# A table of formation energy, density of states near the Fermi level and volume per atom for crystals of space group P6/mmm that contain boron

In this example, VASP and LAK were used to calculate the formation energy, density of states near the Fermi level and volume per atom for 8 crystals of space group P6/mmm that contain boron, and the results are collected in the table below.

```json
[
  {"crystal": "ScB2", "formation energy (eV/atom)": -0.8502, "DOS within 0.2 eV of the Fermi level (states/eV per atom)": 0.27, "volume per atom (Å³)": 10.2},
  {"crystal": "YB2", "formation energy (eV/atom)": -0.5741, "DOS within 0.2 eV of the Fermi level (states/eV per atom)": 0.27, "volume per atom (Å³)": 12.3},
  {"crystal": "TiNbB4", "formation energy (eV/atom)": -0.8951, "DOS within 0.2 eV of the Fermi level (states/eV per atom)": 0.25, "volume per atom (Å³)": 9.1},
  {"crystal": "ZrNbB4", "formation energy (eV/atom)": -0.8610, "DOS within 0.2 eV of the Fermi level (states/eV per atom)": 0.24, "volume per atom (Å³)": 10.0},
  {"crystal": "HfNbB4", "formation energy (eV/atom)": -0.8640, "DOS within 0.2 eV of the Fermi level (states/eV per atom)": 0.23, "volume per atom (Å³)": 9.8},
  {"crystal": "MgB2", "formation energy (eV/atom)": -0.1446, "DOS within 0.2 eV of the Fermi level (states/eV per atom)": 0.21, "volume per atom (Å³)": 9.5},
  {"crystal": "ScNbB4", "formation energy (eV/atom)": -0.8846, "DOS within 0.2 eV of the Fermi level (states/eV per atom)": 0.15, "volume per atom (Å³)": 9.7},
  {"crystal": "TiB2", "formation energy (eV/atom)": -1.0749, "DOS within 0.2 eV of the Fermi level (states/eV per atom)": 0.14, "volume per atom (Å³)": 8.7}
]
```

Consider the series TiNbB4 0.25 states/eV per atom, ZrNbB4 0.24 states/eV per atom, HfNbB4 0.23 states/eV per atom. From one crystal to the next, a single element is replaced by the one below it in the same group, and each time the density of states near the Fermi level decreases. Next, compare volume per atom and density of states near the Fermi level. In this table, a larger volume per atom usually goes along with a higher density of states near the Fermi level. Exceptions do occur, such as HfNbB4 compared with TiNbB4. With 9.8 Å³ against 9.1 Å³, HfNbB4 has the larger volume per atom, but its density of states near the Fermi level (0.23 states/eV per atom) is lower than that of TiNbB4 (0.25 states/eV per atom). Two crystals, HfNbB4 and ScNbB4, have nearly equal volume per atom (9.8 Å³, 9.7 Å³). Their density of states near the Fermi level, on the other hand, is clearly different: 0.23 states/eV per atom compared with 0.15 states/eV per atom.